### Computed mean nearest-neighbour distance, surface energy and work function of films that contain iridium

Below are the mean nearest-neighbour distance, surface energy and work function of 15 films that contain iridium, all calculated with PBEsol in the unnamed plane-wave code.

\begin{tabular}{lrrrrr}
\hline
crystal & crystal structure & film & mean nearest-neighbour distance (Å) & surface energy (J/m²) & work function (eV) \\
\hline
Sc2PtIr(110) & P4/mmm & 9.1 Å & 2.709 & 1.615 & 4.0 \\
In2Ir(110) & antifluorite & 8.9 Å & 2.687 & 1.107 & 4.4 \\
NiIrSn4(101) & P4/mmm & 7.2 Å & 2.672 & 0.778 & 4.3 \\
VIr3(100) & I4/mmm & 5.7 Å & 2.590 & 3.512 & 5.1 \\
IrRu(10-10) & P-3m1 & 7.0 Å & 2.588 & 3.122 & 5.3 \\
IrMo(10-10) & R-3m & 3.9 Å & 2.569 & 3.062 & 4.8 \\
Mn2IrGe(110) & F-43m & 4.1 Å & 2.541 & 1.925 & 4.4 \\
AlIr(110) & CsCl type & 12.7 Å & 2.538 & 2.048 & 5.1 \\
Cu5Ir(100) & C2/m & 18.8 Å & 2.519 & 1.778 & 5.1 \\
TiIrSi2(100) & Pmn2\_1 & 5.9 Å & 2.452 & 1.647 & 4.7 \\
NiPd2IrGe2(100) & P4/nmm & 5.6 Å & 2.410 & 1.645 & 4.9 \\
Co3Ni2Ir(10-10) & P-3m1 & 4.4 Å & 2.362 & 2.705 & 4.9 \\
IrGeP(100) & Pmn2\_1 & 10.1 Å & 2.336 & 1.824 & 4.8 \\
CoNiIrSi6(100) & Imm2 & 7.6 Å & 2.316 & 1.720 & 5.0 \\
ZnAlIr4B4(110) & C2/m & 11.3 Å & 2.168 & 2.686 & 5.0 \\
\hline
\end{tabular}

The highest surface energy belongs to VIr3(100) (3.512 J/m²), while NiIrSn4(101) has the lowest (0.778 J/m²). Where the work function is larger, the surface energy tends to be higher too. Compare Cu5Ir(100) with IrMo(10-10). The work function of Cu5Ir(100) is larger (5.1 eV against 4.8 eV), and still its surface energy of 1.778 J/m² is lower than that of IrMo(10-10), which is 3.062 J/m².